Formation energies calculated for crystals of space group Amm2

For 14 crystals of space group Amm2, we calculated the formation energies with PBE+D3(BJ), using CP2K 2026.2. The results are collected in the table below. The column for the mean atomic mass is derived from the formula rather than from the calculations.

| crystal | mean atomic mass (u) | formation energy (eV/atom) |
|---|---|---|
| Ga3InSb4 | 101 | -0.094 |
| Ga2In2Sb3As | 101 | -0.089 |
| Zn5CdTe6 | 100 | -0.065 |
| Al2In2Sb3As | 90 | -0.100 |
| GaIn3Sb2P2 | 90 | -0.088 |
| Zn5CdSe6 | 76 | -0.316 |
| Zn5CdS6 | 53 | -0.532 |
| SrCa3Zn2P4 | 46 | -0.822 |
| Zn5CdO6 | 45 | -1.070 |
| Al3B3Sb2N4 | 34 | -0.070 |
| Al3B3As2N4 | 27 | -0.327 |
| AlB2P3 | 24 | 0.317 |
| GaB5P3N3 | 22 | -0.057 |
| Al3B3P2N4 | 19 | -0.489 |

The data give no clear sign that the mean atomic mass depends on the formation energy.